# Table of work function, density of states near the Fermi level and surface energy for films that contain barium

Here are 7 films that contain barium with their work function, density of states near the Fermi level and surface energy, calculated with PBE using Quantum ESPRESSO.

```
crystal	crystal structure	film	work function (eV)	DOS within 0.2 eV of the Fermi level (states/eV per atom)	surface energy (J/m²)
BaZn2(001)	Imma	4.1 Å	2.34	1.046	0.5
BaCa5(100)	C2/m	9.8 Å	2.74	1.567	0.4
Ba2InBi(010)	Amm2	10.6 Å	2.86	1.016	0.6
BaMnCoAs2(100)	I-4m2	6.0 Å	3.14	0.629	0.9
BaMn2As2(101)	I4/mmm	11.2 Å	3.79	0.628	0.8
BaNiS2(100)	P4/nmm	6.6 Å	3.93	0.762	0.6
BaCuRuAs2(100)	I-4m2	4.1 Å	4.19	0.698	0.7
```

Where the density of states near the Fermi level is higher, the work function tends to be smaller. BaNiS2(100) and BaMnCoAs2(100) go the other way. The density of states near the Fermi level is 0.762 states/eV per atom for BaNiS2(100) and 0.629 states/eV per atom for BaMnCoAs2(100), so higher for BaNiS2(100), but the work function of BaNiS2(100) is larger, 3.93 eV against 3.14 eV.